For this exercise I calculated the bulk modulus and mean nearest-neighbour distance of 12 crystals of space group I-4m2 with PET-OMat-S, running UPET, and collected the results in the table below. I did not calculate the mean atomic mass. It comes directly from the chemical formula.

| crystal | bulk modulus (GPa) | mean nearest-neighbour distance (Å) | mean atomic mass (u) |
|---|---|---|---|
| HfGeO4 | 173.8 | 1.9502 | 52.52 |
| HfSi2C3 | 179.6 | 1.9606 | 45.12 |
| CoRuB2 | 267.9 | 1.9787 | 45.41 |
| Ga2InN3 | 146.8 | 2.0139 | 49.38 |
| MgCd4O5 | 94.9 | 2.1647 | 55.39 |
| TbCoAgB2 | 149.6 | 2.1936 | 69.47 |
| Al2BAsP2 | 92.6 | 2.2451 | 33.61 |
| AlIn2P3 | 66.0 | 2.4853 | 58.26 |
| AlSb2P3 | 52.5 | 2.5360 | 60.57 |
| Hg5SeS4 | 47.0 | 2.6121 | 121.02 |
| ZnCd2Te2Se | 39.4 | 2.6986 | 104.06 |
| GaSb | 49.6 | 2.9063 | 95.74 |

The bulk modulus ranges from 39.4 GPa for ZnCd2Te2Se up to 267.9 GPa for CoRuB2. Crystals with a larger mean nearest-neighbour distance mostly have a lower bulk modulus. Among the exceptions I count CoRuB2 and HfGeO4. Here the crystal with the larger mean nearest-neighbour distance, CoRuB2 (1.9787 Å against 1.9502 Å), has the higher bulk modulus (267.9 GPa against 173.8 GPa). These results do not show that every crystal here can be made, and a few exist only on paper.